## Computed formation energy, lattice parameter a and density for crystals of space group Pmn2_1 that contain germanium

This table gathers 8 crystals of space group Pmn2_1 that contain germanium and gives the formation energy, lattice parameter a and density of each, as LDA predicts them in CP2K 2026.2.

| crystal | formation energy (eV/atom) | a (Å) | density (g/cm³) |
|---|---|---|---|
| Ge7C | 0.3456 | 3.76 | 5.71 |
| Ge7Sn | 0.0533 | 4.02 | 5.62 |
| SiGe7 | 0.0253 | 3.92 | 5.19 |
| Ni4SiGe3 | -0.3589 | 3.38 | 8.07 |
| Zr2SiGe | -0.9516 | 3.79 | 6.76 |
| GeSnO4 | -1.8827 | 3.04 | 6.81 |
| SiGeO4 | -2.5021 | 2.76 | 5.45 |
| TiGeO4 | -2.6913 | 2.88 | 5.33 |

Where the formation energy is higher, the lattice parameter a tends to be larger too. The trend does not hold for Ge7C and SiGe7. The formation energy of Ge7C (0.3456 eV/atom) exceeds that of SiGe7 (0.0253 eV/atom), while the lattice parameter a of Ge7C (3.76 Å) is smaller than the 3.92 Å of SiGe7. The 3 crystals that contain oxygen have a mean lattice parameter a of 2.89 Å, while the others average 3.77 Å.